This page collects the volume per atom and density of 9 crystals that contain fluorine, as calculated with PBE in VASP 6.6.1. The column for mean atomic mass is derived from the formula alone and is not a calculated result.

```
crystal   structure  volume per atom (Å³)  mean atomic mass (u)  density (g/cm³)
PbF2           Imm2                  18.0                  81.7             7.54
ZrF3           Cmmm                  10.2                  37.1             6.04
Ni3F2         P-3m1                  11.8                  42.8             6.04
Y2F           Pn-3m                  24.9                  65.6             4.38
Sc4PbF2      P6/mmm                  31.8                  60.7             3.18
NaMgSO4F       C2/c                  12.0                  20.3             2.81
KF          WC type                  19.8                  29.0             2.43
SiF            Pmmn                  21.3                  23.5             1.84
ScBF6         Pm-3m                  19.3                  21.2             1.82
```

- Crystals with a higher mean atomic mass mostly show a higher density as well, with some exceptions.
- One exception is Sc4PbF2 against ZrF3: Sc4PbF2 has the higher mean atomic mass (60.7 u against 37.1 u), yet its density is lower, at 3.18 g/cm³ compared with 6.04 g/cm³.
- Sc4PbF2 is less dense than ZrF3 despite its heavier atoms. This is because each atom occupies more space: 31.8 Å³ against 10.2 Å³.
- In this set, ScBF6 has the lowest density, at 1.82 g/cm³, and PbF2 the highest density, at 7.54 g/cm³.